Table of density of states near the Fermi level and maximum atomic spin moment for crystals that contain titanium

None of the values in this table are measured. The density of states near the Fermi level and maximum atomic spin moment of these 11 crystals that contain titanium come from r2SCAN calculations carried out in VASP 6.6.1. The structures used here had already been relaxed with another method, PBEsol.

| crystal | structure | DOS within 0.2 eV of the Fermi level (states/eV per atom) | max. spin moment of an atom (μB) |
|---|---|---|---|
| Ti2Ta2Co5Ni | P4mm | 0.85 | 1.463 |
| Ti3Ru5 | Im-3m | 0.71 | 1.401 |
| TiAl3CoW | Amm2 | 0.54 | 1.348 |
| Ti4Fe2CN | P-3m1 | 0.53 | 1.893 |
| TiTaAl3Co | Amm2 | 0.50 | 1.550 |
| ScTi2BiO6 | R3 | 0.41 | 0.845 |
| Ti2NbO6 | C222 | 0.37 | 0.358 |
| BaHfTi2O6 | R32 | 0.30 | 0.804 |
| ZrTi2CrC4 | C2/m | 0.29 | 2.042 |
| TiAlSb2O6 | Pmm2 | 0.12 | 0.645 |
| TiFeSb2O6 | Pmm2 | 0.12 | 3.576 |

If we sort the table by maximum atomic spin moment, TiFeSb2O6 comes out on top with 3.576 μB and Ti2NbO6 at the bottom with 0.358 μB. In this table there is no clear relation between density of states near the Fermi level and maximum atomic spin moment.